Minimum direct gaps for a set of crystals that contain barium

For 12 crystals that contain barium, we calculated minimum direct gaps with PBEsol, using Quantum ESPRESSO 7.5. The results are given in the following table. The crystal structures used here had been relaxed beforehand with PBE. Only the mean atomic mass is not a calculated quantity here. It is fixed by the formula.

| crystal | minimum direct gap (eV) | mean atomic mass (u) |
|---|---|---|
| BaGaCuF6 (P312) | 0.521 | 42.73 |
| Ba2YTaO6 (Fm-3m) | 3.355 | 64.05 |
| Ba2ZrPbO6 (P4/mmm) | 0.515 | 66.91 |
| BaSrHf2O6 (P4/mmm) | 3.930 | 67.79 |
| Ba2TiSnO6 (Pmm2) | 2.128 | 53.72 |
| Ba2MgWO6 (Fm-3m) | 2.882 | 57.88 |
| Ba4Br6O (P6_3mc) | 4.124 | 94.98 |
| BaSrCl2F2 (Imma) | 5.518 | 55.64 |
| Ba2TaSbS6 (R-3) | 0.675 | 76.97 |
| BaNaGaF6 (P312) | 5.957 | 38.23 |
| BaSnF4 (P2_1) | 4.218 | 55.34 |
| Ba2PbO4 (I4/mmm) | 1.509 | 77.98 |

In this table, the mean atomic mass and the minimum direct gap show no clear relation to each other. Among the entries, 4 contain fluorine. Their mean minimum direct gap is 4.053 eV, compared with 2.390 eV for the rest. Of all entries, Ba2ZrPbO6 shows the smallest minimum direct gap, 0.515 eV, and BaNaGaF6 the largest, 5.957 eV.

These calculations say nothing about whether all of the crystals can be made, and some of them have so far been described only on paper.